Calculated density, volume per atom and minimum direct gap of crystals of space group R3m

Calculations with PBE+D3 in GPAW 26.7.0 give the density, volume per atom and minimum direct gap of the 12 crystals of space group R3m collected in the table. The column for mean atomic mass is included for comparison. It is fixed by the formula rather than obtained from the calculations.

```
crystal,density (g/cm³),volume per atom (Å³),minimum direct gap (eV),mean atomic mass (u)
CsGeI3,4.477,43.491,0.84,117
InTe,5.601,35.935,0.16,121
CsGeBr3,4.134,35.768,1.00,89
InSe,5.423,29.671,0.26,97
Mg2TeS,3.157,27.390,1.54,52
InS,4.606,26.479,0.71,73
AlInAs2,4.690,25.814,0.50,73
GaSe,4.902,25.183,0.72,74
Zn2TeS,5.082,23.722,0.36,73
GaAlAs2,4.386,23.338,0.80,62
KBrO3,3.154,17.584,3.56,33
MgGeN2,4.273,12.139,0.15,31
```

Crystals with a larger minimum direct gap mostly have a lower density. The tendency has exceptions. One is GaSe, which has a larger minimum direct gap than MgGeN2 (0.72 eV against 0.15 eV) but a density of 4.902 g/cm³, higher than the 4.273 g/cm³ of MgGeN2. In the series InS 0.71 eV, InSe 0.26 eV, InTe 0.16 eV, only one element changes, moving down its group, and the minimum direct gap falls at each step. The minimum direct gap ranges from 0.15 eV for MgGeN2 to 3.56 eV for KBrO3.